## The minimum direct gaps of crystals that contain chlorine

For 7 crystals that contain chlorine, we collect here the minimum direct gaps as calculated with G0W0@PBE using VASP. Before these calculations, all structures were relaxed with PBE+D3(BJ). Only the mean atomic mass is not computed here. It is fixed by the formula of each crystal.

```
crystal    structure  mean atomic mass (u)  minimum direct gap (eV)
SiAsCl          Ima2                 46.15                     2.17
BiSbI3Cl3         P3                102.22                     3.16
InSbI3Cl3         P3                 90.45                     3.36
La2I3Cl3        Amm2                 95.61                     4.86
AlCl3           C2/m                 33.33                     7.97
BeCl2      CdI2 type                 26.64                     8.52
AlClO           Pmmn                 26.14                     8.73
```

The minimum direct gap spans from 2.17 eV for SiAsCl up to 8.73 eV for AlClO. The minimum direct gap and the mean atomic mass tend to run counter to each other, with a larger minimum direct gap generally accompanied by a lower mean atomic mass. La2I3Cl3 does not fit this tendency: its minimum direct gap is larger than that of SiAsCl (4.86 eV against 2.17 eV), yet its mean atomic mass is higher (95.61 u against 46.15 u).